# Table of ionisation energy and minimum direct gap for films that contain oxygen

For each of 8 films that contain oxygen, the table gives ionisation energy and minimum direct gap. Values are results of r2SCAN calculations carried out with the unnamed code.

| crystal | crystal structure | film | ionisation energy (eV) | minimum direct gap (eV) |
|---|---|---|---|---|
| BaSrO2(11-20) | R-3m | 9.6 Å | 2.88 | 1.9 |
| NaAlO2(11-20) | R-3m | 7.2 Å | 5.09 | 3.5 |
| SrHfO3(001) | Pnma | 5.7 Å | 5.46 | 3.7 |
| RbSrCO3F(11-20) | P-6m2 | 7.9 Å | 5.49 | 4.2 |
| MgGeO3(0001) | R-3 | 9.3 Å | 5.85 | 4.7 |
| Bi2SeO6(110) | Ccce | 10.7 Å | 6.85 | 3.2 |
| LaTaO4(010) | P2/c | 17.0 Å | 7.03 | 4.5 |
| HfSiO4(10-10) | P6_3mc | 5.1 Å | 7.93 | 5.2 |

The minimum direct gap and the ionisation energy broadly rise together: a larger minimum direct gap usually comes with a higher ionisation energy. The tendency does not hold for SrHfO3(001) compared with Bi2SeO6(110). With a larger minimum direct gap (3.7 eV, against 3.2 eV for Bi2SeO6(110)), SrHfO3(001) has a lower ionisation energy, 5.46 eV against 6.85 eV. The mean ionisation energy is 4.61 eV over the 3 crystals that contain strontium and 6.55 eV over all other entries.